Calculated Fermi velocity and maximum atomic spin moment for crystals of space group Pmmm

The table lists Fermi velocity and maximum atomic spin moment for 11 crystals of space group Pmmm, all calculated with LDA in the unnamed code.

```
crystal,mean Fermi velocity (×10⁵ m/s),max. spin moment of an atom (μB)
MnInNiRh,4.3,3.603
Mn2CoPd,2.4,2.168
MnCoNiPt,2.8,2.595
MnAlNiRh,4.4,3.370
FeCoNiPt,3.6,2.739
Mn2FeCo,2.2,2.170
Mn2CoRu,2.5,1.703
CoNiCuPt,2.5,1.627
MnGaNiRh,4.0,3.388
MnAlNiIr,3.7,3.271
MnAlNiAu,2.2,2.897
```

The maximum atomic spin moment broadly follows the Fermi velocity: a higher Fermi velocity usually comes with a larger maximum atomic spin moment. Against the trend, Mn2CoRu has a maximum atomic spin moment of 1.703 μB, smaller than the 2.897 μB of MnAlNiAu, even though its Fermi velocity of 2.5 ×10⁵ m/s is higher than the 2.2 ×10⁵ m/s of MnAlNiAu.